# Worked example: longitudinal speed of sound, Young's modulus and Debye temperature of crystals that contain oxygen

For this exercise we take 10 crystals that contain oxygen and tabulate their longitudinal speed of sound, Young's modulus and Debye temperature, values that were calculated with PBEsol using VASP.

```
crystal    structure  longitudinal speed of sound (km/s)  Young's modulus (GPa)  elastic Debye temperature (K)
ZnWPb2O6       Fm-3m                                 4.7                  135.8                         322.44
TaSbO4        Pmn2_1                                 4.3                  121.5                         356.78
MgZnIn4O8      F-43m                                 6.0                  157.4                         439.33
MnGa2O4       spinel                                 6.8                  170.3                         505.03
YNbO4           C2/c                                 6.6                  179.0                         505.77
Sc2TaNbO8         P2                                 6.8                  186.0                         509.32
AlInO3          C2/m                                 6.8                  174.2                         515.23
In2Si2O7        C2/m                                 7.0                  167.9                         518.69
Ca3MgO4        Pm-3m                                 8.4                  208.5                         708.09
LiAlO2          R-3m                                 9.3                  263.9                         931.05
```

The Young's modulus is highest for LiAlO2, at 263.9 GPa, and lowest for TaSbO4, at 121.5 GPa. Broadly speaking, the crystals with a higher Debye temperature are also those with a higher Young's modulus, though the link is a tendency rather than a rule. In2Si2O7 and YNbO4 go against this tendency. In2Si2O7 has the higher Debye temperature (518.69 K against 505.77 K), yet its Young's modulus is lower: 167.9 GPa against 179.0 GPa.